### Computed shear modulus and bulk modulus for a set of crystals of space group Imma

This section reports the shear modulus and bulk modulus of 9 crystals of space group Imma. The values were calculated with UPET 0.3.1, using PET-MAD-S 1.6. Mean atomic masses were derived from the formulas and are not outputs of the calculations.

```
crystal,shear modulus (GPa),mean atomic mass (u),bulk modulus (GPa)
ZrSnS4,26,56,43
ZrPtS4,25,69,43
HfSnS4,28,71,44
TiSnS4,29,49,46
Si2Ge,51,43,81
InCuAu,21,125,88
ZnCuAu,29,109,113
Sc2AlInN4,144,36,207
TaNbC2,133,74,233
```

When the crystals are compared in pairs, the one with the higher bulk modulus usually also has the higher shear modulus. This does not hold for InCuAu compared with HfSnS4. With a higher bulk modulus, 88 GPa versus 44 GPa, InCuAu nonetheless has a lower shear modulus, 21 GPa versus 28 GPa. The 4 crystals that contain sulfur have a mean bulk modulus of 44 GPa, against 144 GPa for the rest. In TiSnS4 46 GPa, ZrSnS4 43 GPa, HfSnS4 44 GPa, where one element is exchanged for successive members of the same group, the bulk modulus follows no consistent direction.